All the values in the table below come from calculations, not measurements: HSE12s in the unnamed code was used to work out the volume per atom, lattice parameter c and density of 6 crystals of space group C2.

```
crystal     volume per atom (Å³)  c (Å)  density (g/cm³)
Ga2Cu2Te3S                25.346   5.89              5.6
Ga2Cu2TeS3                21.013   5.60              4.8
Cu4AgSn                   14.778   5.40              9.0
Cu4AuSn                   14.712   5.33             10.7
Cu4PdSn                   14.171   5.16              9.4
NiCu4Sn                   13.312   4.99              9.0
```

In this table, every crystal has the same place in the order by volume per atom as in the order by lattice parameter c. Of the crystals in the table, Ga2Cu2Te3S has the largest lattice parameter c, at 5.89 Å, and NiCu4Sn has the smallest, at 4.99 Å.